The values of Poisson's ratio, Debye temperature and Young's modulus in the table come from PET-OMAD-S calculations in UPET on 10 crystals of space group Amm2.

| crystal | Poisson's ratio | elastic Debye temperature (K) | Young's modulus (GPa) |
|---|---|---|---|
| TaNbB2 | 0.20 | 601 | 441.24 |
| ZrHfTi2N2 | 0.23 | 539 | 300.32 |
| Ta2WCN2 | 0.26 | 525 | 458.62 |
| Mo6BC3 | 0.34 | 525 | 308.23 |
| WMoN2 | 0.34 | 474 | 320.20 |
| Sc3Ta3Ga2N2 | 0.28 | 384 | 194.57 |
| Ti2Pd3WGe3 | 0.34 | 334 | 163.40 |
| La2Al4Cu3Ag3 | 0.30 | 308 | 106.20 |
| Al2In2SbAs2P | 0.29 | 274 | 71.98 |
| Zn4TeSe2S | 0.31 | 264 | 69.57 |

Ta2WCN2 shows the highest Young's modulus in the table (458.62 GPa), while Zn4TeSe2S shows the lowest (69.57 GPa). Crystals with a higher Debye temperature mostly have a higher Young's modulus as well.

One exception involves ZrHfTi2N2 and WMoN2. The Debye temperature of ZrHfTi2N2 is higher (539 K against 474 K), but its Young's modulus is lower (300.32 GPa against 320.20 GPa). The 3 crystals that contain tantalum have a mean Young's modulus of 364.81 GPa, the others one of 191.41 GPa.